Crystals of space group R-3m that contain sulfur: Debye temperature and shear modulus

This table gives 13 crystals of space group R-3m that contain sulfur and their Debye temperature and shear modulus. All values come from MACE-MPA-0 calculations run in MACE 0.3.16.

| crystal | elastic Debye temperature (K) | shear modulus (GPa) |
|---|---|---|
| CaMgS2 | 484.77 | 42.1 |
| Zr3HfS8 | 413.18 | 58.5 |
| Sc2Ni3S2 | 387.52 | 43.2 |
| SrMgS2 | 372.08 | 32.7 |
| MnCoS2 | 358.36 | 34.8 |
| MnCdS2 | 286.30 | 26.2 |
| GeSnS2 | 276.79 | 25.8 |
| BaMgS2 | 266.33 | 20.3 |
| Sn2Se3S | 216.62 | 20.1 |
| SnPb4Te3S2 | 178.41 | 21.2 |
| CsPt2S3 | 175.25 | 15.8 |
| Hg2SeS | 165.72 | 18.2 |
| Cs4TeS | 112.72 | 5.8 |

Most crystals with a higher Debye temperature also show a higher shear modulus. Compare CaMgS2 and Zr3HfS8. The Debye temperature is 484.77 K for CaMgS2 and 413.18 K for Zr3HfS8. The shear modulus is 42.1 GPa for CaMgS2 and 58.5 GPa for Zr3HfS8. So CaMgS2 has the higher Debye temperature but the lower shear modulus.